# Computed density and formation energy for crystals of space group Pm-3m

We calculated the density and formation energy of 17 crystals of space group Pm-3m with r2SCAN in the unnamed plane-wave code. The table collects the results.

```json
[
  {"crystal": "LaAl6", "density (g/cm³)": 2.275, "formation energy (eV/atom)": 0.482},
  {"crystal": "Pt4C", "density (g/cm³)": 18.555, "formation energy (eV/atom)": 0.475},
  {"crystal": "Ga4PN3", "density (g/cm³)": 6.394, "formation energy (eV/atom)": 0.265},
  {"crystal": "LaGa6", "density (g/cm³)": 4.702, "formation energy (eV/atom)": 0.184},
  {"crystal": "GaIn3P4", "density (g/cm³)": 5.620, "formation energy (eV/atom)": -0.053},
  {"crystal": "Ge3SnSe4", "density (g/cm³)": 5.739, "formation energy (eV/atom)": -0.171},
  {"crystal": "Cd3PbSe4", "density (g/cm³)": 7.258, "formation energy (eV/atom)": -0.618},
  {"crystal": "CaSn3Se4", "density (g/cm³)": 5.462, "formation energy (eV/atom)": -0.891},
  {"crystal": "Y4O", "density (g/cm³)": 5.050, "formation energy (eV/atom)": -1.148},
  {"crystal": "HfNb3CN3", "density (g/cm³)": 9.582, "formation energy (eV/atom)": -1.214},
  {"crystal": "Y4BiSb3", "density (g/cm³)": 6.369, "formation energy (eV/atom)": -1.349},
  {"crystal": "Na3SI", "density (g/cm³)": 2.571, "formation energy (eV/atom)": -1.357},
  {"crystal": "Y3GaO", "density (g/cm³)": 5.681, "formation energy (eV/atom)": -1.551},
  {"crystal": "Lu3ZrSe4", "density (g/cm³)": 8.922, "formation energy (eV/atom)": -1.615},
  {"crystal": "ThY3N4", "density (g/cm³)": 7.472, "formation energy (eV/atom)": -1.914},
  {"crystal": "Lu3ZrS4", "density (g/cm³)": 8.161, "formation energy (eV/atom)": -1.961},
  {"crystal": "Sc3ZrN4", "density (g/cm³)": 5.086, "formation energy (eV/atom)": -2.182}
]
```

Of all entries, LaAl6 has the highest formation energy and Sc3ZrN4 the lowest formation energy, with 0.482 eV/atom and -2.182 eV/atom. The density and the formation energy show no clear relation in this table.

The mean formation energy is -1.919 eV/atom for the 3 crystals that contain zirconium and -0.633 eV/atom for the others. The density of Ge3SnSe4 (5.739 g/cm³) is close to that of Y3GaO (5.681 g/cm³), whereas their formation energy differs clearly, at -0.171 eV/atom and -1.551 eV/atom.